Elastic constant C44 and Young's modulus for crystals of space group I4/mmm that contain oxygen

The elastic constant C44 and Young's modulus given here for 18 crystals of space group I4/mmm that contain oxygen come from PET-OMAD-S calculations in UPET. The mean atomic mass is not calculated but follows from the formula.

```
crystal      C44 (GPa)  Young's modulus (GPa)  mean atomic mass (u)
KLiO              4.95                     23                 20.68
Ca4As2O          39.03                    103                 46.59
Ca4P2O           41.11                    111                 34.04
Cs2HgO2           8.48                     26                 99.68
CsO2              1.39                     17                 54.97
Ca4Bi2O          24.44                     75                 84.90
Bi2SeO2          11.16                     82                105.79
Ba3In2O5F2       30.39                     96                 63.30
Bi2TeO2          27.22                     93                115.51
KCuO              8.68                     43                 39.55
K2HgO2           10.81                     38                 62.16
Ba2HfO4          44.77                    153                 73.88
Ba3Mo2O7         53.28                    167                 59.66
Ba3In2Cl2O5      24.03                     83                 66.04
Ca4Sb2O          27.95                     83                 59.98
BaO2             28.65                    100                 56.44
KAgO              7.52                     34                 54.32
Mg2HgO3          50.24                    131                 49.53
```

The elastic constant C44 is highest for Ba3Mo2O7 and lowest for CsO2, at 53.28 GPa and 1.39 GPa. Crystals with a higher elastic constant C44 mostly have a higher Young's modulus. The tendency fails for Cs2HgO2 compared with KAgO: elastic constant C44 8.48 GPa against 7.52 GPa, yet Young's modulus 26 GPa against 34 GPa, so its Young's modulus is lower despite its higher elastic constant C44. Down the group, the elastic constant C44 decreases step by step: Ca4P2O 41.11 GPa, Ca4As2O 39.03 GPa, Ca4Sb2O 27.95 GPa, Ca4Bi2O 24.44 GPa.